# Calculated densities of states near the Fermi level of crystals that contain cadmium

For 11 crystals that contain cadmium, the densities of states near the Fermi level given here were calculated with PBEsol, using GPAW. The mean atomic mass follows from the formula, so it is not a calculated result.

\begin{tabular}{lrr}
\hline
crystal & mean atomic mass (u) & DOS within 0.2 eV of the Fermi level (states/eV per atom) \\
\hline
ZrCd (P4/nmm) & 102 & 0.7 \\
TaCd2 (Cmmm) & 135 & 0.4 \\
AlCd3Ir3As (Pmm2) & 127 & 0.5 \\
CdCu (CsCl type) & 88 & 0.3 \\
CdCu3S4 (P3m1) & 54 & 0.7 \\
Zn4CdAu2Pt (R-3m) & 120 & 0.3 \\
CdCu3O4 (Pm) & 46 & 0.7 \\
TiCdAg2O4 (P-3m1) & 55 & 0.9 \\
Sr2CdPt2 (Immm) & 136 & 0.4 \\
CdHgO2 (P4/mmm) & 86 & 0.2 \\
CdPt3 (Cu3Au type) & 174 & 1.0 \\
\hline
\end{tabular}

Of all entries, CdHgO2 has the lowest density of states near the Fermi level at 0.2 states/eV per atom, and CdPt3 the highest at 1.0 states/eV per atom. In this table, the mean atomic mass and the density of states near the Fermi level show no clear relation to each other. These results do not establish that every crystal listed can be made. Some of them are known only from calculations.